**Computed change in volume per atom and distance to the site's neighbours of point defects in crystals that contain oxygen**

We report the change in volume per atom and distance to the site's neighbours of 11 point defects in crystals that contain oxygen. All values were obtained from PBE calculations performed with VASP 6.6.1.

| crystal | crystal structure | defect | change in volume (%) | mean distance to neighbours (Å) |
|---|---|---|---|---|
| SiGeO4 | P2_1 | Ga-doped, cell of 24 atoms | 3.347 | 1.8378 |
| HfWO5 | Pmma | Mo-doped, cell of 28 atoms | -0.198 | 1.9149 |
| Mg2CdO3 | P-3m1 | N-doped, cell of 24 atoms | 0.722 | 2.2632 |
| CdO | zinc blende | In-doped, cell of 32 atoms | -0.031 | 2.1125 |
| RbLaO2 | R-3m | N-doped, cell of 28 atoms | 0.722 | 2.5892 |
| Ba2TaFeO6 | P4/mmm | 4.17% N | 0.073 | 1.8081 |
| SrTiO3 | cubic perovskite | Cd-doped, cell of 40 atoms | -0.549 | 2.7758 |
| MgZn3Cd2O6 | P3m1 | In-doped, cell of 36 atoms | 0.241 | 2.1012 |
| AlBi3O6 | R3 | Pb-doped, cell of 30 atoms | 0.242 | 2.6582 |
| Ba2ScTaO6 | Amm2 | N-doped, cell of 30 atoms | 0.097 | 2.0215 |
| Al2SnPbO6 | R3 | 8.33% P | 8.605 | 2.4726 |

The distance to the site's neighbours ranges from 1.8081 Å for Ba2TaFeO6 with 4.17% N to 2.7758 Å for Cd-doped SrTiO3. The change in volume per atom and the distance to the site's neighbours do not appear to be correlated in any systematic way for these crystals. The comparison of In-doped MgZn3Cd2O6 with Pb-doped AlBi3O6 is instructive: the change in volume per atom is practically equal (0.241 % versus 0.242 %), while the distance to the site's neighbours differs clearly (2.1012 Å versus 2.6582 Å).